Using GPAW with PBEsol, the formation energy and band gap were calculated for 9 crystals that contain bromine. The table below shows what came out. Unlike the other columns, the mean atomic mass needs no calculation of this kind. We can work it out from the formula alone.

```json
[
  {"crystal": "Cs6Br4O (R-3c)", "formation energy (eV/atom)": -1.7040, "mean atomic mass (u)": 103.01, "band gap (eV)": 2.02},
  {"crystal": "NaBr (rock salt)", "formation energy (eV/atom)": -1.6882, "mean atomic mass (u)": 51.45, "band gap (eV)": 4.08},
  {"crystal": "Rb6Br4O (R-3c)", "formation energy (eV/atom)": -1.6483, "mean atomic mass (u)": 77.13, "band gap (eV)": 1.67},
  {"crystal": "Cs2CdSnBr3Cl3 (Pmmm)", "formation energy (eV/atom)": -1.4456, "mean atomic mass (u)": 84.30, "band gap (eV)": 0.00},
  {"crystal": "Cs2Tl2BrCl5 (I4mm)", "formation energy (eV/atom)": -1.3578, "mean atomic mass (u)": 93.17, "band gap (eV)": 0.64},
  {"crystal": "Cs2InHgBr6 (P4/mmm)", "formation energy (eV/atom)": -1.2840, "mean atomic mass (u)": 106.07, "band gap (eV)": 0.00},
  {"crystal": "CsCdI2Br (Fmmm)", "formation energy (eV/atom)": -1.1800, "mean atomic mass (u)": 115.80, "band gap (eV)": 1.22},
  {"crystal": "Rb2KTi3P3Br6 (P-62m)", "formation energy (eV/atom)": -1.0915, "mean atomic mass (u)": 61.73, "band gap (eV)": 0.00},
  {"crystal": "Sn2SbBr (P-6m2)", "formation energy (eV/atom)": -0.2784, "mean atomic mass (u)": 109.77, "band gap (eV)": 0.00}
]
```

The crystal with the highest formation energy is Sn2SbBr (-0.2784 eV/atom), and the one with the lowest formation energy is Cs6Br4O (-1.7040 eV/atom). As a rule, crystals with a larger band gap have a lower formation energy, though the rule does not hold in every case. CsCdI2Br does not follow this pattern. Its band gap of 1.22 eV is larger than the 0.00 eV of Cs2CdSnBr3Cl3, yet its formation energy, -1.1800 eV/atom, is higher than that of Cs2CdSnBr3Cl3 (-1.4456 eV/atom).